This table gives calculated values of the effective hole mass, density and formation energy for 10 crystals that contain tin. The calculations used LDA as implemented in CP2K.

| crystal | structure | hole mass (mₑ) | density (g/cm³) | formation energy (eV/atom) |
|---|---|---|---|---|
| Si5GeSn3C9 | P31m | 0.5 | 5.252 | 0.31 |
| Si4SnC5 | I-4 | 0.5 | 4.416 | -0.01 |
| GeSn2N4 | I-42d | 1.5 | 6.675 | -0.13 |
| Sn4Se3S5 | R3m | 0.9 | 5.112 | -0.42 |
| Mg2CdSn5Se8 | Pm | 0.6 | 5.491 | -0.50 |
| MgScGaSnN4 | Pm | 0.7 | 4.996 | -0.95 |
| ZnSn5O6 | P4mm | 1.3 | 6.299 | -1.34 |
| MgSn3O4 | Amm2 | 0.7 | 5.516 | -1.62 |
| SiGeSn2O8 | Imm2 | 1.4 | 6.427 | -2.11 |
| Y2SnPbO6 | R-3 | 4.3 | 6.785 | -2.65 |

Among these crystals, the density is highest for Y2SnPbO6 and lowest for Si4SnC5, at 6.785 g/cm³ and 4.416 g/cm³ respectively. The density generally follows the effective hole mass. A larger effective hole mass usually comes with a higher density, though not in every case. One counterexample is Sn4Se3S5, whose effective hole mass of 0.9 mₑ is larger than that of Mg2CdSn5Se8 (0.6 mₑ), although its density, 5.112 g/cm³, is lower than the 5.491 g/cm³ of Mg2CdSn5Se8. On average, the density is 6.257 g/cm³ for the 4 crystals that contain oxygen and 5.324 g/cm³ for the rest.